# Crystals that contain calcium: volume per atom and density

This table holds calculated values of the volume per atom and density for 19 crystals that contain calcium, obtained with PET-MAD-S 1.6 in UPET 0.3.1. We take the mean atomic mass directly from the formula rather than from the calculations.

| crystal | volume per atom (Å³) | mean atomic mass (u) | density (g/cm³) |
|---|---|---|---|
| CaMgHN (I-4m2) | 13.2 | 19.85 | 2.489 |
| CaCO3 (R-3c) | 12.3 | 20.02 | 2.703 |
| CaCN2 (R-3m) | 14.7 | 20.03 | 2.269 |
| Ca2SO (P4/mmm) | 19.0 | 32.05 | 2.802 |
| Ca4BrClF6 (Pm) | 17.4 | 32.47 | 3.103 |
| Ca2Si (antifluorite) | 30.5 | 36.08 | 1.964 |
| Ca2SnO4 (Pbam) | 13.0 | 37.55 | 4.786 |
| Ca3SeS2 (P-6m2) | 24.3 | 43.89 | 2.993 |
| CaMg2Sn2S5 (I4/mmm) | 21.9 | 48.64 | 3.684 |
| CaPbSb4O12 (P-31m) | 14.1 | 51.46 | 6.046 |
| BaCaW2O8 (I-4) | 14.9 | 56.09 | 6.250 |
| CaSn2PbO6 (P4/mmm) | 13.2 | 58.07 | 7.281 |
| Ca3In (Fm-3m) | 32.2 | 58.76 | 3.035 |
| Ca4ZnBi (P4mm) | 32.1 | 72.45 | 3.748 |
| CaZnAsI (Pmm2) | 34.8 | 76.82 | 3.669 |
| Ca2AuP (Heusler) | 22.5 | 77.03 | 5.676 |
| CaZrTe3 (Pnma) | 31.2 | 102.82 | 5.464 |
| Sr3CaHg2Sn2 (P-4m2) | 31.0 | 117.69 | 6.312 |
| CaPb2Sb2 (P-3m1) | 34.0 | 139.60 | 6.819 |

CaZnAsI has the largest volume per atom in the table, 34.8 Å³, and CaCO3 has the smallest, 12.3 Å³. Crystals with a larger volume per atom tend to have a higher mean atomic mass as well, though the relation is not strict. The tendency does not hold for Ca2Si and CaSn2PbO6. With 30.5 Å³ against 13.2 Å³, Ca2Si has the larger volume per atom, yet its mean atomic mass is lower: 36.08 u against 58.07 u. CaCN2 and Ca2SnO4 form a further exception: CaCN2 has the larger volume per atom (14.7 Å³ against 13.0 Å³), yet its mean atomic mass of 20.03 u is lower than the 37.55 u of Ca2SnO4. With 30.5 Å³ and 31.0 Å³, the volume per atom of Ca2Si and Sr3CaHg2Sn2 is almost equal, while the mean atomic mass is 36.08 u for Ca2Si and 117.69 u for Sr3CaHg2Sn2. Averaged over the 6 crystals that contain oxygen, the volume per atom is 14.4 Å³, compared with 26.1 Å³ for the rest. These results say nothing about whether each crystal can actually be synthesised. Some exist only as computed structures.